## Cohesive energies for crystals that contain sulfur

This page collects calculated cohesive energies for 12 crystals that contain sulfur. The calculations used RPA@HF as implemented in VASP 6.6.1. The geometries used here were relaxed with HSE06 in a separate step. The mean atomic mass is not a calculated result. It follows from the formula.

\begin{tabular}{lrr}
\hline
crystal & cohesive energy (eV/atom) & mean atomic mass (u) \\
\hline
GaCdAsS (R3m) & 2.780 & 72 \\
AgGaS2 (P3m1) & 3.053 & 60 \\
AlCdAsS (R3m) & 3.103 & 62 \\
MgGeS3 (R-3) & 3.298 & 39 \\
AlAuS2 (P3m1) & 3.567 & 72 \\
AlAgS2 (P3m1) & 3.625 & 50 \\
CaCu2S2 (P-3m1) & 3.697 & 46 \\
AgBS2 (I-42d) & 3.702 & 46 \\
MgS (wurtzite) & 3.786 & 28 \\
AlCuS2 (R-3m) & 3.814 & 39 \\
AgCSN (R3m) & 3.870 & 41 \\
LiAgB2S4 (I-4) & 3.879 & 33 \\
\hline
\end{tabular}

There is a general tendency for the mean atomic mass to be lower in crystals where the cohesive energy is higher. Compare CaCu2S2 and MgGeS3: the cohesive energy of CaCu2S2 is higher (3.697 eV/atom against 3.298 eV/atom), while its mean atomic mass of 46 u is higher than the 39 u of MgGeS3. AlAuS2 and AgGaS2 form a further exception. AlAuS2's cohesive energy is higher, at 3.567 eV/atom against 3.053 eV/atom, and still its mean atomic mass is higher: 72 u against 60 u for AgGaS2. LiAgB2S4 has the highest cohesive energy, at 3.879 eV/atom. GaCdAsS has the lowest, at 2.780 eV/atom.